Below are 8 films that contain selenium. For each, the table gives band gap and electron affinity, calculated with HSEsol in VASP. The structures were relaxed beforehand with LDA, a different method.

```
crystal          crystal structure                    film  band gap (eV)  electron affinity (eV)
Cd2TeSe(11-20)                P3m1                  11.0 Å           2.10                     3.9
Sc2GeTe3Se(010)               Imm2                   5.7 Å           0.93                     3.9
CdSe(10-10)               wurtzite                  11.1 Å           2.05                     4.2
Hg2TeSe(11-20)                P3m1                   8.8 Å           1.44                     4.2
Fe3Se2S4(001)                    –  8 Å, Se at the surface           1.87                     4.0
MgSnSeS(11-20)                 R3m                   5.9 Å           2.26                     3.0
CdHgSeS(11-20)                 R3m                   8.4 Å           1.89                     4.3
TlBiTeSe(11-20)                R3m                   8.7 Å           1.22                     3.7
```

Of all the crystals here, MgSnSeS(11-20) has the largest band gap. Its value is 2.26 eV. The smallest band gap is that of Sc2GeTe3Se(010), 0.93 eV. In this table, band gap and electron affinity show no clear relation. The 4 crystals that contain tellurium have a mean band gap of 1.42 eV. The others average 2.02 eV.